Below are maximum zone-centre phonon frequency without LO shift and longitudinal speed of sound for 12 crystals that contain copper. The values were computed with PBE, using the unnamed code.

<table>
<tr><th>crystal</th><th>max. phonon at Γ, no LO shift (cm⁻¹)</th><th>longitudinal speed of sound (km/s)</th></tr>
<tr><td>ScGaCu2O4 (P-3m1)</td><td>713</td><td>6.30</td></tr>
<tr><td>Al2CuAg (P2/m)</td><td>320</td><td>4.74</td></tr>
<tr><td>CuAgPd2 (C2/m)</td><td>211</td><td>4.39</td></tr>
<tr><td>CuScO2 (P6_3/mmc)</td><td>711</td><td>6.65</td></tr>
<tr><td>Cu3Se2S (Cmcm)</td><td>289</td><td>4.25</td></tr>
<tr><td>Cu2O (Pn-3m)</td><td>608</td><td>4.53</td></tr>
<tr><td>AlInCu2O4 (P-3m1)</td><td>718</td><td>5.95</td></tr>
<tr><td>LaZr2CuO6 (P4/mmm)</td><td>726</td><td>6.22</td></tr>
<tr><td>CdCu3SeS3 (Amm2)</td><td>291</td><td>4.20</td></tr>
<tr><td>Cu2AgSn (P4/mmm)</td><td>165</td><td>3.76</td></tr>
<tr><td>CuAgSn (I4/mmm)</td><td>166</td><td>3.22</td></tr>
<tr><td>CuHgTeS (P-4m2)</td><td>265</td><td>3.13</td></tr>
</table>

Crystals with a higher maximum zone-centre phonon frequency without LO shift mostly have a higher longitudinal speed of sound as well. Against the tendency: maximum zone-centre phonon frequency without LO shift 718 cm⁻¹ for AlInCu2O4 and 711 cm⁻¹ for CuScO2, longitudinal speed of sound 5.95 km/s and 6.65 km/s. The longitudinal speed of sound of AlInCu2O4 is thus lower despite its higher maximum zone-centre phonon frequency without LO shift.

Mean longitudinal speed of sound: 5.93 km/s for the 5 crystals that contain oxygen, 3.96 km/s for the rest. Longitudinal speed of sound: maximum 6.65 km/s (CuScO2), minimum 3.13 km/s (CuHgTeS).

Synthesizability is not addressed here. Some of the crystals are known only on paper.